Computed formation energy, net spin moment per atom and volume per atom across crystals of space group R3m that contain phosphorus

For 8 crystals of space group R3m that contain phosphorus, the formation energy, net spin moment per atom and volume per atom were calculated with PBE using VASP 6.6.1, and the table gives the results.

| crystal | formation energy (eV/atom) | net moment per atom (μB) | volume per atom (Å³) |
|---|---|---|---|
| Ni2Hg3P10 | -0.034 | 0.000 | 19.1 |
| Ni4PbP10 | -0.136 | 0.000 | 17.1 |
| MgNi3CuP10 | -0.128 | 0.000 | 17.3 |
| Fe3PO7 | -1.479 | 1.363 | 12.2 |
| Cd3NiCuP10 | -0.124 | 0.000 | 19.5 |
| CoCu3SnP10 | -0.125 | 0.075 | 18.0 |
| Cd3Fe2As3P7 | 0.052 | 0.390 | 21.1 |
| Cr3PO7 | -1.918 | 0.818 | 11.7 |

In most pairs, the crystal with the higher formation energy also has the larger volume per atom. Ni2Hg3P10 and Cd3NiCuP10 run against this tendency: Ni2Hg3P10 has the higher formation energy (-0.034 eV/atom against -0.124 eV/atom), yet its volume per atom is smaller, 19.1 Å³ against 19.5 Å³. Of all entries, Cd3Fe2As3P7 reaches the highest formation energy (0.052 eV/atom) and Cr3PO7 the lowest (-1.918 eV/atom).